## Calculated lattice parameter c and elastic constant C12 of crystals of space group P6_322

What follows is a table of 7 crystals of space group P6_322. The lattice parameter c and elastic constant C12 given for each were calculated in UPET 0.3.1 with PET-MAD-S 1.6.

<table>
<tr><th>crystal</th><th>c (Å)</th><th>C12 (GPa)</th></tr>
<tr><td>Cu5Mo</td><td>8.50</td><td>149.12</td></tr>
<tr><td>NbCu5</td><td>8.62</td><td>143.50</td></tr>
<tr><td>TaCu5</td><td>8.61</td><td>140.94</td></tr>
<tr><td>NbAl5</td><td>9.03</td><td>88.02</td></tr>
<tr><td>Al5Mo</td><td>8.81</td><td>75.38</td></tr>
<tr><td>Al5W</td><td>8.85</td><td>75.35</td></tr>
<tr><td>TaAl5</td><td>8.98</td><td>73.47</td></tr>
</table>

The highest elastic constant C12 in the table belongs to Cu5Mo (149.12 GPa), the lowest to TaAl5 (73.47 GPa). A larger lattice parameter c mostly goes together with a lower elastic constant C12 in this table, although some crystals depart from this. Compare NbAl5 with Al5W. The lattice parameter c is 9.03 Å for NbAl5 and 8.85 Å for Al5W, so that of NbAl5 is larger. Even so, the elastic constant C12 of NbAl5, 88.02 GPa, is higher than that of Al5W, 75.35 GPa. Taking the 3 crystals that contain copper on their own, we find a mean elastic constant C12 of 144.52 GPa. For the remaining crystals the mean is 78.05 GPa.